The data cover 9 crystals with the Heusler structure that contain platinum. For each one the table gives the lattice parameter a and density. We calculated them with r2SCAN, using VASP 6.6.1.

```
crystal,a (Å),density (g/cm³)
ScGaPt2,6.37,12.976
NbPtRu2,6.24,13.414
LiIn2Pt,6.55,10.207
CaCdPt2,6.71,11.946
NbCo2Pt,6.06,12.114
BePt2Si,5.90,13.839
LiY2Pt,7.04,7.246
LiLu2Pt,6.85,11.398
Mg2PdPt,6.28,9.370
```

Among these crystals, the density of BePt2Si is highest, at 13.839 g/cm³. The density of LiY2Pt is lowest, at 7.246 g/cm³. In most cases, the lattice parameter a is smaller where the density is higher. This is a tendency, not a rule. Compare CaCdPt2 and Mg2PdPt. CaCdPt2 has the higher density, 11.946 g/cm³ against 9.370 g/cm³. But its lattice parameter a is larger, 6.71 Å against 6.28 Å.